Calculated mean nearest-neighbour distance and surface energy for films with (110) faces

The table lists mean nearest-neighbour distance and surface energy for 10 films with (110) faces. All values were calculated at the PBEsol level with GPAW.

\begin{tabular}{lrrrr}
\hline
crystal & crystal structure & film & mean nearest-neighbour distance (Å) & surface energy (J/m²) \\
\hline
GaBi(110) & zinc blende & 17.9 Å & 2.7312 & 0.43 \\
Nb6C5(110) & C2/m & 13.5 Å & 2.0950 & 3.04 \\
CoSbO4(110) & Imma & 8.4 Å & 1.8913 & 1.08 \\
Si5Pb(110) & C2/m & 3.9 Å & 2.4275 & 0.79 \\
Zr2Cu(110) & I4/mmm & 4.5 Å & 2.6153 & 1.85 \\
Ta2AlGa(110) & Pmmm & 4.6 Å & 2.7954 & 1.86 \\
TiNbC2(110) & P4/mmm & 6.6 Å & 2.1322 & 1.70 \\
Li2InAg(110) & F-43m & 11.5 Å & 2.7380 & 0.88 \\
NiCu2(110) & Immm & 10.2 Å & 2.4588 & 1.84 \\
Al3Rh(110) & P4/mmm & 10.1 Å & 2.6096 & 1.66 \\
\hline
\end{tabular}

Mean nearest-neighbour distance and surface energy show no clear relation in this table. Si5Pb(110) and NiCu2(110) have nearly the same mean nearest-neighbour distance (2.4275 Å and 2.4588 Å) but clearly different surface energy (0.79 J/m² and 1.84 J/m²).